Below are 10 films that contain bromine with their ionisation energy, electron affinity and minimum direct gap. The values come from calculations with PBE, run in SIESTA 5.4.2. The structures were not relaxed with the method used here. They were relaxed with PBEsol first.

\begin{tabular}{lrrrrr}
\hline
crystal & crystal structure & film & ionisation energy (eV) & electron affinity (eV) & minimum direct gap (eV) \\
\hline
Cs5Br4Cl(100) & I4/m & 5.6 Å & 5.1 & 0.33 & 4.8 \\
Li3Ag2Br5(001) & – & 14 Å, Ag at the surface & 4.9 & 3.48 & 3.2 \\
LiBr(001) & – & 14 Å, Li at the surface & 6.5 & 1.19 & 5.3 \\
K5Br2Cl3(100) & Immm & 4.5 Å & 5.7 & 0.78 & 4.9 \\
Si3Br(111) & – & 9 Å, H-capped, Br at the surface & 5.0 & 4.18 & 1.5 \\
YTlBr4(010) & Cmmm & 5.2 Å & 6.3 & 3.10 & 3.3 \\
Cs3Rb3IBr2Cl3(100) & Cmm2 & 8.7 Å & 4.6 & 0.59 & 4.1 \\
Li3Cu2Br5(001) & – & 14 Å, Cu at the surface & 4.8 & 3.59 & 2.1 \\
Na2Li3Br5(001) & – & 14 Å, Na at the surface & 6.0 & 0.78 & 5.2 \\
Ti2SnBrN3(110) & P4/mmm & 4.3 Å & 5.0 & 4.57 & 0.4 \\
\hline
\end{tabular}

The electron affinity ranges from 0.33 eV for Cs5Br4Cl(100) to 4.57 eV for Ti2SnBrN3(110). Most pairs of crystals follow one pattern. The one with the larger electron affinity has the smaller minimum direct gap. LiBr(001) and Cs5Br4Cl(100) go against this. The electron affinity of LiBr(001) is larger, 1.19 eV against 0.33 eV. Yet its minimum direct gap is larger, 5.3 eV against 4.8 eV. Of these crystals, 3 contain chlorine. Their mean electron affinity is 0.57 eV, against 2.98 eV for the others.